The following table covers 14 crystals with the antifluorite structure. It shows their calculated Fermi velocity and density of states near the Fermi level, obtained with LDA in FLEUR MaX-R8.1. The crystal structures were relaxed beforehand with PBE, a different method from the one used for these values. One column needs no calculation at all. The mean atomic mass comes straight from the chemical formula.

```
crystal,mean Fermi velocity (×10⁵ m/s),DOS within 0.2 eV of the Fermi level (states/eV per atom),mean atomic mass (u)
Fe2Ni,2.3,1.250,56.79
V2Ni,2.3,1.924,53.53
Co2Si,2.9,1.455,48.65
Ni2Si,4.4,0.707,48.49
Pt2Si,5.1,0.580,139.41
Ga2Pt,9.3,0.445,111.51
Ir2P,9.6,0.315,138.47
Al2Pt,9.9,0.398,83.01
Hg2Pt,10.2,0.346,198.75
Si2Sn,10.3,0.619,58.29
Zn2Pt,10.4,0.291,108.61
In2Pt,10.7,0.408,141.57
Al2Au,10.8,0.308,83.64
In2Au,11.7,0.348,142.20
```

Compare the columns for Fermi velocity and density of states near the Fermi level. Where the Fermi velocity is higher, the density of states near the Fermi level is mostly lower. In2Pt and Ir2P go against this tendency. In2Pt has the higher Fermi velocity of the two (10.7 ×10⁵ m/s and 9.6 ×10⁵ m/s), but its density of states near the Fermi level of 0.408 states/eV per atom is higher than that of Ir2P, which is 0.315 states/eV per atom. The same kind of exception appears for In2Au and Zn2Pt. Although In2Au has the higher Fermi velocity of the two (11.7 ×10⁵ m/s against 10.4 ×10⁵ m/s), its density of states near the Fermi level of 0.348 states/eV per atom is higher than that of Zn2Pt, which is 0.291 states/eV per atom. The series Al2Pt 0.398 states/eV per atom, Ga2Pt 0.445 states/eV per atom, In2Pt 0.408 states/eV per atom follows one element down its group. The density of states near the Fermi level does not rise or fall throughout.